**Results for crystals of space group R-3m that contain tellurium: volume per atom, elastic constant C44 and elastic constant C33**

For 6 crystals of space group R-3m that contain tellurium, the volume per atom, elastic constant C44 and elastic constant C33 were calculated with PBE+D3(BJ). The calculations were performed with VASP, and the results are collected in the table.

```
crystal	volume per atom (Å³)	C44 (GPa)	C33 (GPa)
Sc2Te3	28.433	17.9	55.0
Y2Te2S	28.865	16.3	53.1
Sb4Te5Se	30.545	35.2	51.0
Bi2Te2S	30.612	27.4	43.5
Bi4Te3Se3	30.768	31.0	47.0
Bi2Te2Se	31.705	30.9	45.8
```

The elastic constants C33 and volumes per atom in the table are broadly anticorrelated: crystals with a higher elastic constant C33 mostly show a smaller volume per atom. Counter to this tendency, the volume per atom of Bi4Te3Se3 (30.768 Å³) is larger than that of Bi2Te2S (30.612 Å³), even though the elastic constant C33 of Bi4Te3Se3 is higher (47.0 GPa vs 43.5 GPa).